In the table below are the volume per atom and formation energy of 8 crystals that contain iron. These values were not taken from elsewhere but calculated by us with PBE in VASP 6.6.1.

```
crystal               volume per atom (Å³)  formation energy (eV/atom)
FeCoNi (Pmc2_1)                      11.13                       0.027
Zr6Fe16Si7 (Fm-3m)                   12.92                      -0.558
Fe2Si5 (P4/mmm)                      13.22                      -0.261
TmYFe4Ge4 (P4/mmm)                   15.97                      -0.452
Sm2Al6FeP4 (R-3m)                    18.68                      -0.567
SrFeRu2Sn6 (Cmcm)                    23.13                      -0.202
DyFeSb3 (P6_3/mmc)                   25.21                      -0.148
Tb5Dy3Al3Fe (P6_3mc)                 25.82                      -0.230
```

Knowing the volume per atom of a crystal in this table tells us little about its formation energy. Among these crystals, FeCoNi has the highest formation energy, at 0.027 eV/atom, while Sm2Al6FeP4 has the lowest, at -0.567 eV/atom.